This step of the workflow collects the volume per atom, minimum direct gap, formation energy and density of 12 crystals that contain molybdenum, each calculated with r2SCAN+rVV10 using VASP 6.6.1.

| crystal | structure | volume per atom (Å³) | minimum direct gap (eV) | formation energy (eV/atom) | density (g/cm³) |
|---|---|---|---|---|---|
| MoSn2Se3S3 | Cm | 23.715 | 0.16 | -0.48 | 5.2 |
| Mo2SeS3 | P2_1/m | 18.765 | 1.54 | -0.98 | 5.4 |
| CdMoTeO6 | P-42_1m | 13.839 | 3.53 | -1.73 | 5.8 |
| MoSeS | R3m | 19.239 | 1.68 | -0.90 | 6.0 |
| Mo4TeSe3S4 | Pm | 20.050 | 1.29 | -0.84 | 6.0 |
| MoTe4Br | P-1 | 30.656 | 1.01 | -0.33 | 6.2 |
| WMoO6 | Pm | 12.253 | 2.77 | -2.19 | 6.4 |
| MoTeS | P6_3mc | 21.390 | 1.46 | -0.62 | 6.6 |
| MoTeSe | P6_3mc | 23.048 | 1.30 | -0.50 | 7.3 |
| WMo3O8 | Pmm2 | 11.285 | 1.54 | -2.10 | 7.4 |
| WMoTe3Se | P2_1/m | 24.662 | 1.08 | -0.30 | 8.3 |
| WMoO4 | P-6m2 | 11.319 | 1.45 | -2.09 | 8.4 |

The volume per atom mostly follows the formation energy, so that a higher formation energy tends to come with a larger volume per atom. One exception is WMo3O8 compared with WMoO6: its formation energy is higher, -2.10 eV/atom against -2.19 eV/atom, but its volume per atom of 11.285 Å³ is smaller than the 12.253 Å³ of WMoO6. The two ends of the volume per atom column are MoTe4Br, whose value of 30.656 Å³ is the largest, and WMo3O8, whose value of 11.285 Å³ is the smallest.